### Ionisation energy and minimum direct gap for a set of films with (110) faces

The calculations used PBEsol in ABINIT and cover 11 films with (110) faces. For each, the table gives the ionisation energy and minimum direct gap. The geometries come from an earlier relaxation with PBE.

| crystal | crystal structure | film | ionisation energy (eV) | minimum direct gap (eV) |
|---|---|---|---|---|
| Rb2KCl3(110) | – | 8 Å, Rb at the surface | 5.32 | 4.14 |
| KCl(110) | – | 8 Å, K at the surface | 5.54 | 4.13 |
| KNa2Cl3(110) | – | 8 Å, Na at the surface | 6.05 | 3.41 |
| SiS2(110) | – | 14 Å, S at the surface | 6.78 | 2.47 |
| Si7Te2S12(110) | – | 14 Å, Te at the surface | 5.80 | 1.67 |
| GaP(110) | zinc blende | 9.7 Å | 5.34 | 1.64 |
| AlP(110) | zinc blende | 17.5 Å | 5.70 | 1.49 |
| BP(110) | zinc blende | 9.6 Å | 5.59 | 1.45 |
| HgTe(110) | – | 7 Å, Te at the surface | 5.00 | 0.69 |
| Hg3TeSe2(110) | – | 7 Å, Se at the surface | 5.43 | 0.47 |
| Hg3TeS2(110) | – | 7 Å, S at the surface | 5.64 | 0.32 |

SiS2(110) shows the highest ionisation energy, 6.78 eV. At the other end, HgTe(110) has the lowest ionisation energy, 5.00 eV. The minimum direct gap does not follow the ionisation energy in any clear way here. KCl(110) and BP(110) match closely in ionisation energy (5.54 eV, 5.59 eV) but not in minimum direct gap (4.13 eV, 1.45 eV).